The table lists the maximum zone-centre phonon frequency without LO shift, elastic constant C11 and density of 17 crystals of space group R3m, which we calculate with PET-MAD-S 1.6 in UPET.

| crystal | max. phonon at Γ, no LO shift (cm⁻¹) | C11 (GPa) | density (g/cm³) |
|---|---|---|---|
| GaAgSn | 158.55 | 53.5 | 7.81 |
| Ge5Pb3 | 275.73 | 51.6 | 7.08 |
| GaAlSb2 | 317.75 | 91.2 | 4.83 |
| Li2MgGe2Sn | 321.27 | 80.6 | 3.96 |
| Al3Cu3Ag | 333.88 | 167.7 | 6.32 |
| Al7Sb6As | 353.62 | 94.9 | 4.13 |
| Mg2AsI | 358.42 | 55.5 | 3.25 |
| Si4GeSn5 | 397.09 | 88.3 | 4.70 |
| Al7As5P2 | 448.07 | 134.4 | 3.34 |
| AlSbP2 | 503.43 | 103.0 | 3.28 |
| ZrHfN2 | 525.24 | 274.4 | 8.23 |
| GaIn4As2N3 | 619.28 | 118.3 | 6.27 |
| HfWSiC | 626.05 | 298.1 | 11.91 |
| MgSnCS | 672.50 | 95.7 | 3.78 |
| YSc3AlN5 | 698.19 | 384.0 | 4.71 |
| Al4AsP2N | 704.55 | 144.4 | 2.93 |
| Al2GaIn2N5 | 799.58 | 302.5 | 5.57 |

Among the crystals, Al2GaIn2N5 reaches the highest maximum zone-centre phonon frequency without LO shift with 799.58 cm⁻¹, while GaAgSn shows the lowest maximum zone-centre phonon frequency without LO shift with 158.55 cm⁻¹. The elastic constant C11 and the maximum zone-centre phonon frequency without LO shift tend to move together: where the elastic constant C11 is higher, the maximum zone-centre phonon frequency without LO shift is usually higher too. Al3Cu3Ag departs from this tendency. Its elastic constant C11 is higher than that of MgSnCS (167.7 GPa against 95.7 GPa), but its maximum zone-centre phonon frequency without LO shift is lower (333.88 cm⁻¹ against 672.50 cm⁻¹).